## Crystals of space group P6_3/mmc: calculated volume per atom, net spin moment per atom and formation energy

Consider the 9 crystals of space group P6_3/mmc in the table below, whose volume per atom, net spin moment per atom and formation energy have been obtained from PBE+U calculations run in VASP.

| crystal | volume per atom (Å³) | net moment per atom (μB) | formation energy (eV/atom) |
|---|---|---|---|
| CsEuI3 | 53.07 | 1.4 | -1.851 |
| RbNiF3 | 14.68 | 0.0 | -2.646 |
| Gd2NiAs2 | 21.52 | 2.8 | -1.207 |
| Cs3Zn2CoF9 | 16.48 | 0.2 | -2.729 |
| Gd2Zn3Ir | 19.01 | 2.5 | -0.479 |
| Rb3Fe2NiF9 | 15.39 | 0.0 | -2.733 |
| GdLu2Fe7Si2 | 14.87 | 0.4 | -0.370 |
| Cs2MnSn3O9 | 15.83 | 0.0 | -1.898 |
| Cs3MnFe2F9 | 17.26 | 0.0 | -2.850 |

As a rule, though not without exceptions, a larger net spin moment per atom goes together with a larger volume per atom in this table. GdLu2Fe7Si2 and Cs3MnFe2F9 go against this tendency. GdLu2Fe7Si2 has the larger net spin moment per atom (0.4 μB against 0.0 μB), yet its volume per atom is smaller: 14.87 Å³ against 17.26 Å³. The volume per atom is largest for CsEuI3, at 53.07 Å³, and smallest for RbNiF3, at 14.68 Å³.